### Table of crystals of space group P4/mmm with net spin moments per atom

This table holds net spin moments per atom of 7 crystals of space group P4/mmm. None of it is measured. I calculated everything with HSEsol in the unnamed plane-wave code. Structural relaxation was done separately, with PBEsol. The mean atomic mass follows from the formula alone.

```
crystal    net moment per atom (μB)  mean atomic mass (u)
ZnFeO2                         1.01                 38.31
HoYN2                          1.00                 70.46
CaFeO2                         0.98                 31.98
Ba2FeHgS4                      0.46                 82.42
La2ScFeO6                      0.30                 47.46
ZnCoPb2S4                      0.12                 83.37
CrHgPb2S4                      0.00                 99.40
```

Of all entries, ZnFeO2 has the largest net spin moment per atom (1.01 μB) and CrHgPb2S4 the smallest (0.00 μB). Crystals with a larger net spin moment per atom mostly have a lower mean atomic mass. ZnFeO2 and CaFeO2 go against this. ZnFeO2 has the larger net spin moment per atom (1.01 μB against 0.98 μB), yet its mean atomic mass is higher: 38.31 u against 31.98 u. Mean net spin moment per atom: 0.19 μB for the 3 crystals that contain sulfur, 0.82 μB for the rest. For ZnFeO2 and HoYN2 the net spin moment per atom is almost equal (1.01 μB, 1.00 μB). Their mean atomic masses differ clearly, 38.31 u and 70.46 u.